Calculated density of states near the Fermi level, outward shift of the neighbours and defect formation energy of point defects in crystals that contain zirconium

Here we collect calculated density of states near the Fermi level, outward shift of the neighbours and defect formation energy for 11 point defects in crystals that contain zirconium. The calculations used PBEsol and were run in the unnamed code.

```
crystal,crystal structure,defect,DOS within 0.4 eV of the Fermi level (states/eV per atom),mean outward shift of neighbours (Å),defect formation energy (eV)
ZrTaC2,R-3m,"Ta vacancy, cell of 27 atoms",0.3,0.106,6.923
ZrVP,Pnma,"V-on-P antisite, cell of 24 atoms",0.6,0.031,4.934
ZrNi3,P6_3/mmc,"Zr-on-Ni antisite, cell of 24 atoms",0.5,0.080,4.150
ZrTiN,Cmmm,"Ti vacancy, cell of 23 atoms",0.6,0.062,3.591
ZrHfTiN3,P3m1,"Zr vacancy, cell of 23 atoms",0.3,0.054,3.153
ZrTi4N5,I4/m,"N vacancy (next to 5 Ti and 1 Zr), cell of 29 atoms",0.4,0.090,2.932
Zr2Ti3,Cm,"Ti vacancy (site 4 of 6), cell of 29 atoms",1.3,0.002,1.900
ZrTiCoSi2,I-4m2,"Co vacancy, cell of 24 atoms",0.9,-0.059,1.784
Zr2CN,Pmmm,"C vacancy, +3% biaxial strain in the (100) plane, cell of 31 atoms",0.3,0.098,1.127
Zr3InN2,P6_3/mmc,"Zr-on-In antisite, cell of 36 atoms",0.5,-0.002,0.809
ZrTiNbN3,Imm2,"Zr-on-Nb antisite, cell of 30 atoms",0.4,0.010,-1.316
```

The Ta vacancy in ZrTaC2 has the largest outward shift of the neighbours in the table (0.106 Å), and the Co vacancy in ZrTiCoSi2 the smallest (-0.059 Å). Crystals with a higher density of states near the Fermi level mostly have a smaller outward shift of the neighbours, though this is a tendency and not a strict rule. The trend does not hold for the Ti vacancy in ZrTiN and the Zr-on-Nb antisite in ZrTiNbN3. The density of states near the Fermi level is 0.6 states/eV per atom for the Ti vacancy in ZrTiN and 0.4 states/eV per atom for the Zr-on-Nb antisite in ZrTiNbN3, while the outward shift of the neighbours is 0.062 Å and 0.010 Å respectively, so the outward shift of the neighbours of the Ti vacancy in ZrTiN is larger. We treat only neutral defects, and the defect energies assume that atoms are exchanged with the pure elements.